# Table of ionisation energy, electron affinity and minimum direct gap for films that contain bromine

Below are the ionisation energy, electron affinity and minimum direct gap of 12 films that contain bromine. All values were calculated with HSE06 in VASP 6.6.1. The structures had been relaxed beforehand with PBE.

```
crystal,crystal structure,film,ionisation energy (eV),electron affinity (eV),minimum direct gap (eV)
SrBiBrO2(100),Cmcm,11.7 Å,6.933,4.2,2.718
KScBr4(010),Cmmm,5.3 Å,7.387,3.3,4.056
PbSbBrO2(100),I4mm,3.9 Å,6.367,2.9,3.517
Cu3I2Br(100),Imm2,4.2 Å,5.677,2.5,3.217
NaBr(110),rock salt,6.4 Å,6.655,2.1,4.521
CsAlBr4(100),Pnma,12.6 Å,7.681,2.1,5.580
Na5Br4Cl(100),I4/mmm,8.4 Å,6.853,2.1,4.785
Na3BrCl2(11-20),P-6m2,6.0 Å,7.094,1.9,5.151
K2IBr(110),P4/mmm,14.8 Å,5.979,1.7,4.300
K6BrCl5(110),P2/m,3.9 Å,6.474,1.6,4.877
Li4BrCl3(11-20),R-3m,9.3 Å,7.202,1.5,5.687
K2BrCl(11-20),R-3m,9.2 Å,6.535,1.4,5.109
```

Crystals with a larger electron affinity mostly had a smaller minimum direct gap. One exception was CsAlBr4(100): its electron affinity was larger than that of K2IBr(110) (2.1 eV against 1.7 eV), yet its minimum direct gap was larger (5.580 eV against 4.300 eV). Taken as a group, the 5 crystals that contain chlorine averaged 1.7 eV in electron affinity, the remaining ones 2.7 eV.